For 13 crystals that contain zinc, the Fermi velocities were calculated with r2SCAN, using GPAW. The results are collected in the following table. The atomic positions and cells had been relaxed with PBE before the present calculations were made. No calculation was needed for the mean atomic mass, which was obtained from the formula of each crystal.

\begin{tabular}{lrrr}
\hline
crystal & structure & mean Fermi velocity (×10⁵ m/s) & mean atomic mass (u) \\
\hline
ZnAg & CsCl type & 14.6 & 87 \\
ZnNi & CsCl type & 4.7 & 62 \\
MgZnTe2 & R-3m & 4.0 & 86 \\
Zn2Pt & antifluorite & 11.0 & 109 \\
Zn2RhRu & Heusler & 3.3 & 84 \\
LiZn2Ru & Heusler & 5.3 & 60 \\
TaZn2Ru & Heusler & 5.2 & 103 \\
ZnCu & CsCl type & 13.3 & 64 \\
ZnNiBi2 & P-3m1 & 6.3 & 136 \\
LuZnAlPd & F-43m & 6.6 & 93 \\
ZnCuS2 & P-4m2 & 3.3 & 48 \\
ZnNiCu2 & P4/mmm & 6.5 & 63 \\
Hf2Zn & I4/mmm & 4.3 & 141 \\
\hline
\end{tabular}

With a Fermi velocity of 5.3 ×10⁵ m/s for LiZn2Ru and 5.2 ×10⁵ m/s for TaZn2Ru, the two were almost equal in this respect, yet their mean atomic mass differed clearly, at 60 u against 103 u. The Fermi velocity and the mean atomic mass did not show any clear connection here.